For 9 films that contain silicon, the electron affinity and band gap listed here were calculated with rev-vdW-DF2, using CP2K. All structures had first been relaxed with PBEsol.

```
crystal          crystal structure              film  electron affinity (eV)  band gap (eV)
SiGe3Sn2(11-20)               P3m1   6.3 Å, H-capped                    3.61          1.225
SiGe3(10-10)                P6_3mc  13.7 Å, H-capped                    3.42          0.616
HfNiSi(110)           half-Heusler             4.0 Å                    3.93          0.211
Y2Si2O7(010)                P2_1/c             5.4 Å                    2.87          3.627
SiC(10-10)                wurtzite   5.3 Å, H-capped                    1.65          3.594
MgSiN2(110)                  I-42d             4.9 Å                    3.34          1.919
Si3N4(0001)                 P6_3/m             5.8 Å                    4.07          2.289
SiO2(001)                 P4_12_12             7.0 Å                    4.35          3.908
SiGe(100)                     Iba2   6.8 Å, H-capped                    3.79          0.605
```

In this table the band gap and the electron affinity show no clear relation. Similar in band gap (3.627 eV and 3.594 eV), the crystals Y2Si2O7(010) and SiC(10-10) nonetheless differ markedly in electron affinity, at 2.87 eV and 1.65 eV. Across the table, the electron affinity is largest for SiO2(001) (4.35 eV) and smallest for SiC(10-10) (1.65 eV).